This table collects calculated maximum shift of a host atom and outward shift of the neighbours for 10 point defects in crystals that contain tin. The calculations were carried out in CP2K 2026.2 with LDA.

<table>
<tr><th>crystal</th><th>crystal structure</th><th>defect</th><th>max. shift of a host atom (Å)</th><th>mean outward shift of neighbours (Å)</th></tr>
<tr><td>SnSe</td><td>rock salt</td><td>Se-on-Sn antisite, cell of 32 atoms</td><td>0.047</td><td>0.05</td></tr>
<tr><td>GeSn2Te2Se</td><td>P3m1</td><td>Sn-on-Se antisite, cell of 24 atoms</td><td>0.097</td><td>-0.03</td></tr>
<tr><td>GeSn3</td><td>P2/m</td><td>Ge-on-Sn antisite (next to 2 Ge and 2 Sn), cell of 32 atoms</td><td>0.126</td><td>-0.12</td></tr>
<tr><td>Ge3Sn</td><td>P-4m2</td><td>Sn-on-Ge antisite (next to 4 Ge), cell of 32 atoms</td><td>0.130</td><td>0.13</td></tr>
<tr><td>Ge4SnTe4Se</td><td>R3m</td><td>Se-on-Ge antisite (site 3 of 4), cell of 30 atoms</td><td>0.204</td><td>0.13</td></tr>
<tr><td>Ge2SnTe2Se</td><td>P3m1</td><td>Se-on-Ge antisite (next to 6 Te), cell of 24 atoms</td><td>0.211</td><td>0.05</td></tr>
<tr><td>CuAgHgSnTe4</td><td>I-4</td><td>Hg vacancy, cell of 31 atoms</td><td>0.290</td><td>-0.27</td></tr>
<tr><td>ZnSnSb2</td><td>I-42d</td><td>Sn vacancy, cell of 31 atoms</td><td>0.441</td><td>-0.43</td></tr>
<tr><td>SnSeS</td><td>I4_1md</td><td>S vacancy, cell of 23 atoms</td><td>0.458</td><td>0.09</td></tr>
<tr><td>MgSnO2</td><td>Pm</td><td>O vacancy (site 5 of 6), cell of 23 atoms</td><td>0.502</td><td>0.02</td></tr>
</table>

The maximum shift of a host atom ranges from 0.047 Å for the Se-on-Sn antisite in SnSe up to 0.502 Å for the O vacancy in MgSnO2. The outward shift of the neighbours and the maximum shift of a host atom do not appear to be related in any obvious way here. The mean maximum shift of a host atom is 0.154 Å for the 5 crystals that contain germanium and 0.348 Å for all the others.